# Computed minimum direct gap, electron affinity and ionisation energy: films that contain barium

In this example we computed the minimum direct gap, electron affinity and ionisation energy of 8 films that contain barium. Every calculation used PBE and was run in Quantum ESPRESSO 7.5. All structures had been relaxed with PBEsol before we ran the calculations described here.

```
crystal	crystal structure	film	minimum direct gap (eV)	electron affinity (eV)	ionisation energy (eV)
BaSeO3(100)	P2_1/m	8.9 Å	4.038	0.9	4.99
BaSrI2F2(11-20)	R-3m	8.5 Å	3.408	2.3	5.63
BaH2(001)	Pnma	15.5 Å	2.672	1.0	3.68
Ba2PtH6(110)	Cmce	5.4 Å	2.061	1.6	3.68
BaSnS2(010)	–	12 Å, Ba at the surface	1.873	1.9	3.71
BaTe(110)	rock salt	19.7 Å	1.295	2.7	3.94
BaO(110)	rock salt	5.9 Å	0.944	1.6	2.52
Ba2CuO3(010)	Immm	8.2 Å	0.767	2.4	3.09
```

The minimum direct gap and the ionisation energy tended to move together. Crystals whose minimum direct gap was larger mostly had an ionisation energy that was higher. The trend did not hold for every pair. BaH2(001) had the larger minimum direct gap (2.672 eV against 1.295 eV), yet its ionisation energy (3.68 eV) was lower than that of BaTe(110) (3.94 eV). Of all the crystals, BaSeO3(100) had the largest minimum direct gap (4.038 eV), while Ba2CuO3(010) had the smallest (0.767 eV).